### Crystals of space group P3m1: maximum zone-centre phonon frequency without LO shift and lattice parameter a

Listed here are 9 crystals of space group P3m1 with their maximum zone-centre phonon frequency without LO shift and lattice parameter a. The values come from calculations with PET-OMat-S+D3(BJ), run in UPET 0.3.1.

```
crystal      max. phonon at Γ, no LO shift (cm⁻¹)   a (Å)
HfSiC2                                        878  3.3004
Ga4TeSe3                                      292  3.8605
Ga3InTeSe3                                    287  3.9011
Ga3InTe2Se2                                   277  3.9924
Al3SbAs2                                      370  4.1193
ZnPbI4                                        155  4.2131
CdPbI4                                        137  4.3621
HgPbI4                                        129  4.3900
MgZnTe2                                       270  4.4038
```

HfSiC2 shows the highest maximum zone-centre phonon frequency without LO shift in the table (878 cm⁻¹), while HgPbI4 shows the lowest (129 cm⁻¹). In most cases, a crystal whose lattice parameter a is larger has a lower maximum zone-centre phonon frequency without LO shift. Compared with Ga3InTeSe3, Al3SbAs2 has a larger lattice parameter a, 4.1193 Å against 3.9011 Å. Even so, its maximum zone-centre phonon frequency without LO shift of 370 cm⁻¹ is higher than that of Ga3InTeSe3, 287 cm⁻¹.